Below are the minimum direct gaps of 7 crystals of four elements. The values come from LAK calculations done in VASP, not from measurement. The geometries used here come from an earlier relaxation with PBE. No calculation was needed for the mean atomic mass, which is given by the formula.

```
crystal       structure  minimum direct gap (eV)  mean atomic mass (u)
Li2GePbS4          C2/m                    0.864                    53
Mg2Zn3Cd2Te7        R3m                    1.480                    97
Ba3ZrTi2O9         Cmmm                    2.687                    50
ZnCdTeSe           P3m1                    1.402                    96
Mg4SiSnO8         F-43m                    3.979                    27
Al2GaAsN2          P2_1                    2.962                    38
Sr2TiSnO6          I4/m                    3.611                    44
```

In most cases, the crystal with the larger minimum direct gap has the lower mean atomic mass. Against the tendency, the mean atomic mass of Mg2Zn3Cd2Te7 is higher than that of Li2GePbS4 (97 u against 53 u), even though Mg2Zn3Cd2Te7 has the larger minimum direct gap (1.480 eV against 0.864 eV). The 3 crystals that contain oxygen have a mean minimum direct gap of 3.426 eV, the others one of 1.677 eV.